**Results for crystals of space group Amm2: density and mean nearest-neighbour distance**

Below are 17 crystals of space group Amm2. Their density and mean nearest-neighbour distance come from calculations with r2SCAN, run in VASP 6.6.1.

```
crystal        density (g/cm³)  mean nearest-neighbour distance (Å)
La2In3Pt3                 10.7                                 2.90
ThLa2Cd3Ir3               11.5                                 2.90
In7Au4Sb                   9.8                                 2.84
Cs5KS6                     3.2                                 2.77
ZnHg3Te4                   7.2                                 2.75
LiNi3Cu3Sn                 8.3                                 2.51
AlCd2AgSe4                 5.2                                 2.48
Zn4In2CuAgSe8              5.5                                 2.48
GaIn3AsP3                  4.8                                 2.47
Ga2In2SbP3                 4.8                                 2.47
Hf3Nb3B4                  10.5                                 2.25
TaNb5N6                    9.3                                 2.22
NbW2CN2                   13.2                                 2.20
TaW2CN2                   15.6                                 2.19
VW2CN2                    12.9                                 2.14
ZrTi7N4                    5.2                                 2.08
NaLiMg2F6                  3.1                                 2.00
```

Down the group, the mean nearest-neighbour distance changes without a consistent direction: VW2CN2 2.14 Å, NbW2CN2 2.20 Å, TaW2CN2 2.19 Å. Put the density column next to the mean nearest-neighbour distance column and no pattern appears. In this set there is no clear link between them. Compare La2In3Pt3 with Hf3Nb3B4. With a density of 10.7 g/cm³ and 10.5 g/cm³, the two are close. With a mean nearest-neighbour distance of 2.90 Å and 2.25 Å, they are not.